Computed density of states near the Fermi level, net spin moment per atom and degree of spin polarisation near the Fermi level for crystals that contain scandium

For 9 crystals that contain scandium, the table gives density of states near the Fermi level, net spin moment per atom and degree of spin polarisation near the Fermi level as calculated with PBE in FLEUR. The crystal structures were relaxed beforehand with another method, PBEsol.

| crystal | structure | DOS within 0.2 eV of the Fermi level (states/eV per atom) | net moment per atom (μB) | degree of spin polarisation (%) |
|---|---|---|---|---|
| ScTiAl2O6 | P-3m1 | 0.2 | 0.10 | 100 |
| La2ScFeO6 | P4/mmm | 0.4 | 0.23 | 79 |
| ScFe2 | cubic Laves | 0.7 | 0.86 | 22 |
| ScVZn2 | P4/mmm | 0.8 | 0.40 | 18 |
| CaScFe4 | F-43m | 0.9 | 0.91 | 22 |
| ScVHg | I4mm | 0.9 | 0.23 | 24 |
| ScVCu2 | P4/mmm | 1.0 | 0.39 | 16 |
| Sc2V | P-6m2 | 1.1 | 0.25 | 45 |
| ScV | CsCl type | 1.2 | 1.64 | 15 |

On the whole, the crystals with a higher degree of spin polarisation near the Fermi level are those with a smaller net spin moment per atom, with some exceptions. Compare CaScFe4 with ScVCu2: CaScFe4 has the higher degree of spin polarisation near the Fermi level, 22 % against 16 %, and still its net spin moment per atom (0.91 μB) is larger than that of ScVCu2 (0.39 μB). Looking at the degree of spin polarisation near the Fermi level alone, the range runs from 15 % for ScV to 100 % for ScTiAl2O6. Taking the 5 crystals that contain vanadium as one group, their mean degree of spin polarisation near the Fermi level is 24 %, against 56 % for the rest.